## Exercise on crystals of four elements: density and mean nearest-neighbour distance

Using VASP at the PBEsol level, we computed the density and mean nearest-neighbour distance of 17 crystals of four elements. The table collects these results. The mean atomic mass is included for comparison. It is taken from the formula and does not depend on the calculations.

```
crystal,structure,density (g/cm³),mean nearest-neighbour distance (Å),mean atomic mass (u)
Mg3SbAsP4,P-43m,3.05,2.5506,43.72
Cs2Pb2IBr5,Cmmm,4.78,3.1327,120.66
Mg3PbSe2S2,Cmmm,4.93,2.6814,62.77
MgZn3Te2Se2,C2,5.03,2.5124,79.20
Si5GePbC5,Cm,5.13,1.9611,40.03
BaCu2AsP,P4mm,5.34,2.4792,74.06
Ga4Sb2PN,R3m,5.40,2.3178,70.92
SiGeSnN4,I2_12_12_1,5.55,1.8037,39.35
MgZnHgSe3,Cm,5.68,2.4983,87.86
Sr3ZrSn2O9,Cmmm,5.96,2.1950,49.03
MgHg2Te2Se,Imm2,6.59,2.7142,126.61
SrCaHf2O6,P4/mmm,7.10,2.2077,58.07
KRu2BiO6,P4/mmm,7.64,2.0866,54.62
V2NiPtSi2,R3m,7.80,2.3580,68.64
SrAg4BiP,R3m,8.41,2.7643,108.44
Sr2CdHg4Sn,R-3m,9.85,3.1441,151.09
HfTa2W2C5,C2/m,14.79,2.1778,96.81
```

In most cases, the crystal with the larger mean nearest-neighbour distance also has the higher mean atomic mass. A counterexample is found in Mg3SbAsP4 and HfTa2W2C5: 2.5506 Å against 2.1778 Å in mean nearest-neighbour distance, so Mg3SbAsP4 has the larger mean nearest-neighbour distance, but 43.72 u against 96.81 u in mean atomic mass, so its mean atomic mass is lower. Of the crystals in the table, Sr2CdHg4Sn has the largest mean nearest-neighbour distance, 3.1441 Å, and SiGeSnN4 has the smallest, 1.8037 Å. Not all of these crystals need be possible to make. The calculations do not settle that question, and some entries exist only on paper.